Table: band gaps of crystals that contain bromine

Below: band gaps for 9 crystals that contain bromine, as calculated with revPBE in GPAW. Before these runs, the structures had been relaxed using r2SCAN. The column for mean atomic mass came from the chemical formula alone, not from any calculation.

| crystal | band gap (eV) | mean atomic mass (u) |
|---|---|---|
| CaBr2 (Pnnm) | 4.74 | 67 |
| Ca4I5Br3 (Cm) | 3.65 | 86 |
| Cs2GeSnBr6 (P4/mmm) | 0.17 | 94 |
| Cs2YAgBr6 (Fm-3m) | 3.33 | 94 |
| Cs2AgSbBr6 (Fm-3m) | 0.84 | 97 |
| CsSnBr3 (cubic perovskite) | 0.47 | 98 |
| Cs2AgBiBr6 (Fm-3m) | 1.30 | 106 |
| CsAuBr3 (I4/mmm) | 0.60 | 114 |
| Pt2BrN (P-4m2) | 0.00 | 121 |

The band gap ranged from 0.00 eV for Pt2BrN up to 4.74 eV for CaBr2. Crystals with a higher mean atomic mass mostly had a smaller band gap. One case ran the other way: Cs2AgBiBr6, with the higher mean atomic mass (106 u against 94 u for Cs2GeSnBr6), had a band gap of 1.30 eV, larger than the 0.17 eV of Cs2GeSnBr6.